Surface energy and mean nearest-neighbour distance of films that contain silicon

Below are calculated surface energy and mean nearest-neighbour distance for 16 films that contain silicon. Method: SevenNet-0, program: SevenNet.

| crystal | crystal structure | film | surface energy (J/m²) | mean nearest-neighbour distance (Å) |
|---|---|---|---|---|
| SiO2(0001) | P3_121 | 7.4 Å | 2.211 | 1.5929 |
| In2Si2O7(110) | C2/m | 10.4 Å | 0.726 | 1.7366 |
| Si2GeC(11-20) | P3m1 | 5.2 Å | 0.882 | 2.0169 |
| CdSiP2(11-20) | R3m | 3.9 Å | 0.196 | 2.2628 |
| CoNiSi4(11-20) | R-3m | 7.6 Å | 1.003 | 2.2934 |
| NiPtSi2(010) | Pmc2_1 | 17.2 Å | 1.617 | 2.3408 |
| NiPdSi2(010) | Pmn2_1 | 5.4 Å | 1.093 | 2.3876 |
| CrSi2(0001) | P6_422 | 12.7 Å | 1.512 | 2.4269 |
| PdSi(110) | P4/nmm | 9.6 Å | 0.512 | 2.4556 |
| CrWSi4(100) | Cmmm | 8.9 Å | 1.336 | 2.4854 |
| TiNbSi4(010) | Amm2 | 5.3 Å | 1.733 | 2.4941 |
| TiSiGe(001) | P2/c | 12.0 Å | 0.952 | 2.5589 |
| W2MoSi6(001) | Fmmm | 13.6 Å | 1.294 | 2.5602 |
| YAl2Si2(11-20) | P-3m1 | 4.2 Å | 0.956 | 2.6048 |
| SrSi(001) | Cmcm | 10.1 Å | 0.509 | 2.8194 |
| CsSi(001) | Cmcm | 9.7 Å | 0.324 | 3.0514 |

Within this table, knowing the surface energy doesn't help much in guessing the mean nearest-neighbour distance.